I calculated the density, band gap and mean nearest-neighbour distance of 8 crystals of space group P-4m2 with optB88-vdW, using SIESTA 5.4.2, and collect the results in the table below. I obtained the mean atomic mass from the chemical formula alone, not from the calculations.

```
crystal    density (g/cm³)  band gap (eV)  mean nearest-neighbour distance (Å)  mean atomic mass (u)
GaInSb2                5.3          0.000                                2.763                 107.0
Ga2SbAs                6.1          0.000                                2.799                  84.0
GaInAs2                5.2          0.000                                2.564                  83.6
V2Fe2BiAs              8.7          0.240                                2.466                  82.9
Mg4Te3S                3.4          2.334                                2.699                  64.0
ZrHf3O8                9.2          4.217                                2.078                  62.9
GaInP2                 4.3          0.636                                2.463                  61.6
Be2SeS                 3.4          2.536                                2.153                  32.3
```

I observe a general tendency for the mean atomic mass to be lower in crystals whose band gap is larger, with some exceptions. I find a departure from this tendency in Mg4Te3S and GaInP2. The band gap is 2.334 eV for Mg4Te3S and 0.636 eV for GaInP2, so it is larger for Mg4Te3S, yet the mean atomic mass of Mg4Te3S, 64.0 u, is higher than the 61.6 u of GaInP2.